Calculated maximum shift of a host atom and outward shift of the neighbours for point defects in crystals that contain antimony

Each row is one of 13 point defects in crystals that contain antimony. The columns give the maximum shift of a host atom and outward shift of the neighbours. These are calculated values, obtained with PBE in VASP 6.6.1.

| crystal | crystal structure | defect | max. shift of a host atom (Å) | mean outward shift of neighbours (Å) |
|---|---|---|---|---|
| Al3In2SbAs4 | Cm | Al vacancy (site 1 of 3), cell of 29 atoms | 2.2 | -0.5 |
| CoSb3 | Im-3 | Sb vacancy, cell of 31 atoms | 0.4 | 0.1 |
| Ga2InSb3 | Imm2 | Ga vacancy, cell of 29 atoms | 0.3 | -0.3 |
| InAlSb2 | R3m | Sb-on-Al antisite, cell of 28 atoms | 0.3 | 0.2 |
| Al2Ga3SbAs4 | R3m | Sb-on-Ga antisite (site 1 of 3), cell of 30 atoms | 0.3 | 0.3 |
| RuSb2 | Pnnm | Ru-on-Sb antisite, +0.8% biaxial strain in the (001) plane, cell of 24 atoms | 0.3 | -0.2 |
| AuSb2 | Pa-3 | Au-on-Sb antisite, cell of 24 atoms | 0.3 | 0.0 |
| Mg6SbAs3 | Cm | Mg vacancy (site 1 of 6), cell of 29 atoms | 0.2 | 0.0 |
| In2SbAs | P3m1 | In-on-Sb antisite, +1% biaxial strain in the (0001) plane, cell of 36 atoms | 0.1 | 0.0 |
| NbFeSb | half-Heusler | Fe vacancy, cell of 23 atoms | 0.1 | -0.1 |
| Mg2GaIr4Sb | R-3m | Mg-on-Sb antisite, cell of 32 atoms | 0.1 | 0.0 |
| SnSb2Te4 | – | Sb-on-Sn antisite, sheet, cell of 28 atoms | 0.0 | 0.0 |
| GaAlSb2 | Cm | Al-on-Ga antisite, −1.5% biaxial strain in the (11-20) plane, cell of 32 atoms | 0.0 | 0.0 |

In this table, the outward shift of the neighbours says little about the maximum shift of a host atom. The largest outward shift of the neighbours belongs to the Sb-on-Ga antisite in Al2Ga3SbAs4 (0.3 Å). The smallest outward shift of the neighbours belongs to the Al vacancy in Al3In2SbAs4 (-0.5 Å).